The density of states near the Fermi level, mean nearest-neighbour distance, surface energy and work function of 12 films with (110) faces that contain gold have been calculated with PBEsol, using Quantum ESPRESSO 7.5. The results are collected in the following table.

| crystal | crystal structure | film | DOS within 0.2 eV of the Fermi level (states/eV per atom) | mean nearest-neighbour distance (Å) | surface energy (J/m²) | work function (eV) |
|---|---|---|---|---|---|---|
| Au(110) | bcc | 4.6 Å | 0.317 | 2.80 | 1.1 | 5.5 |
| Mg2CdAu(110) | Heusler | 9.4 Å | 0.327 | 2.82 | 0.8 | 4.1 |
| MnAu4(110) | I4/m | 9.1 Å | 0.388 | 2.74 | 1.4 | 5.0 |
| YAuPb(110) | half-Heusler | 11.9 Å | 0.457 | 2.88 | 1.2 | 4.0 |
| MgAu(110) | CsCl type | 4.6 Å | 0.539 | 2.77 | 1.0 | 3.9 |
| VZn2Au(110) | P4/mmm | 7.7 Å | 0.539 | 2.62 | 1.5 | 4.6 |
| Mn2CoAu(110) | P4/mmm | 6.3 Å | 0.714 | 2.51 | 1.9 | 4.6 |
| TiAu2(110) | I4/mmm | 7.2 Å | 0.864 | 2.76 | 1.4 | 4.8 |
| LaAu(110) | CsCl type | 15.8 Å | 0.958 | 3.08 | 0.8 | 2.9 |
| AuW(110) | CsCl type | 18.1 Å | 1.036 | 2.74 | -0.2 | 5.1 |
| Ti2CuAu(110) | P4mm | 6.8 Å | 1.042 | 2.59 | 1.9 | 4.5 |
| Ti2AuPt(110) | P4/mmm | 4.0 Å | 1.715 | 2.63 | 2.0 | 4.2 |

For LaAu(110) a mean nearest-neighbour distance of 3.08 Å was obtained, the largest in the set, and for Mn2CoAu(110) one of 2.51 Å, the smallest. Crystals with a higher surface energy tend to have a smaller mean nearest-neighbour distance. Against the trend, a higher surface energy is found for YAuPb(110) than for AuW(110) (1.2 J/m² and -0.2 J/m²), whereas the mean nearest-neighbour distance of YAuPb(110) is larger: 2.88 Å, compared with 2.74 Å.